## Films that contain zirconium compared by mean nearest-neighbour distance, minimum direct gap and electron affinity

Below are mean nearest-neighbour distance, minimum direct gap and electron affinity of 11 films that contain zirconium. None of the values is measured. They were computed in the unnamed code with r2SCAN.

| crystal | crystal structure | film | mean nearest-neighbour distance (Å) | minimum direct gap (eV) | electron affinity (eV) |
|---|---|---|---|---|---|
| SrZrO2(11-20) | R3m | 5.4 Å | 2.075 | 0.2 | 2.52 |
| ZrCoBi(110) | half-Heusler | 8.8 Å | 2.534 | 0.4 | 3.75 |
| ZrSeO(001) | P2_13 | 8.7 Å | 2.211 | 2.2 | 3.01 |
| SrZrTiPbO6(100) | I-4 | 8.6 Å | 2.048 | 2.9 | 3.10 |
| Zr3HfO8(001) | Immm | 10.4 Å | 2.027 | 3.3 | 4.00 |
| Ba2ZrO4(100) | I4/mmm | 10.4 Å | 2.238 | 3.3 | 0.77 |
| Li2MgZrO4(100) | I-4m2 | 6.3 Å | 2.045 | 3.4 | 1.88 |
| ZrTiO4(110) | C2/m | 7.4 Å | 1.868 | 3.8 | 3.67 |
| ZrO2(010) | Pca2_1 | 10.2 Å | 2.066 | 3.9 | 3.50 |
| ZrHfO4(001) | P-42_1m | 12.9 Å | 2.002 | 4.2 | 1.77 |
| ZrGeO4(100) | C2/m | 16.9 Å | 1.848 | 4.4 | 2.85 |

At the top of the mean nearest-neighbour distance range is ZrCoBi(110), with 2.534 Å. At the bottom is ZrGeO4(100), with 1.848 Å. The trend is negative. A larger mean nearest-neighbour distance usually comes with a smaller minimum direct gap. The trend fails for ZrO2(010) and Zr3HfO8(001). By mean nearest-neighbour distance, ZrO2(010) is ahead: 2.066 Å against 2.027 Å. By minimum direct gap, the result is larger for ZrO2(010): 3.9 eV against 3.3 eV.